For 13 crystals of space group R3m, the table gives the elastic constant C44 and longitudinal speed of sound as calculated with SevenNet-l3i5 in SevenNet 0.13.0.

| crystal | C44 (GPa) | longitudinal speed of sound (km/s) |
|---|---|---|
| Cs2TiI3Br3 | 3.0 | 1.7 |
| AlCdBiTe | 9.0 | 3.0 |
| AlGaIn2Sb4 | 12.4 | 3.3 |
| Zn2Hg3Se2S3 | 14.0 | 3.4 |
| Ga4Sb2AsP | 22.2 | 4.0 |
| Cu2AgPt | 32.0 | 4.4 |
| Si3Ge7 | 31.3 | 5.2 |
| ZrNbC | 30.2 | 5.7 |
| ZrTaSiC | 98.4 | 5.7 |
| ZrHfSiC | 90.1 | 5.8 |
| Al2NiCu2 | 42.5 | 5.8 |
| AlInCdO4 | 26.8 | 5.9 |
| Zn3Ga2O6 | 44.5 | 6.2 |

For the elastic constant C44, the extremes are ZrTaSiC at 98.4 GPa and Cs2TiI3Br3 at 3.0 GPa. In most cases, a crystal with a higher longitudinal speed of sound also has a higher elastic constant C44. Against this tendency, AlInCdO4 has a higher longitudinal speed of sound than ZrTaSiC (5.9 km/s against 5.7 km/s) and still a lower elastic constant C44 (26.8 GPa against 98.4 GPa). Compare ZrNbC and Cu2AgPt as well. The longitudinal speed of sound of ZrNbC (5.7 km/s) is higher than that of Cu2AgPt (4.4 km/s), while the elastic constant C44 of ZrNbC is lower, with 30.2 GPa against 32.0 GPa. The longitudinal speed of sound of ZrHfSiC (5.8 km/s) is close to that of AlInCdO4 (5.9 km/s). Their elastic constant C44, however, differs clearly: 90.1 GPa for ZrHfSiC, 26.8 GPa for AlInCdO4. For the 3 crystals that contain silicon, the elastic constant C44 averages 73.3 GPa. The other crystals average 23.7 GPa.